Table of volume per atom and density for crystals that contain platinum

For this report I calculated the volume per atom and density of 8 crystals that contain platinum with PBEsol, using VASP, and the results are collected in the table.

```
crystal,structure,volume per atom (Å³),density (g/cm³)
Mn3Pt2Re3,Amm2,13.2,17.5
PdPtCl4,Pc,23.9,5.1
GaCdAgPt,F-43m,16.4,12.2
GaCd3Pt2,Pn-3m,20.4,10.8
Ag5Pt,P-3m1,16.2,12.5
Pd5Pt3Si8,Pm,14.7,9.5
Co2Pt,CdI2 type,12.3,14.1
PdPtTe2Se2,P2/m,22.0,9.0
```

I found the highest density for Mn3Pt2Re3, at 17.5 g/cm³, while the lowest belongs to PdPtCl4, at 5.1 g/cm³. As far as I can see, the volume per atom tends to be smaller where the density is higher, with some exceptions. An example that breaks the pattern is GaCdAgPt compared with Pd5Pt3Si8. Its density (12.2 g/cm³) is higher than that of Pd5Pt3Si8 (9.5 g/cm³), and still its volume per atom (16.4 Å³) is larger than the 14.7 Å³ of Pd5Pt3Si8. Density is the mean atomic mass divided by the volume per atom. For GaCdAgPt the mean atomic mass is 121 u, and for Pd5Pt3Si8 it is 84 u. This is why GaCdAgPt is denser than Pd5Pt3Si8, even though its volume per atom is larger. For the 3 crystals that contain palladium, I got a mean density of 7.9 g/cm³, compared with 13.4 g/cm³ for all other crystals in the table.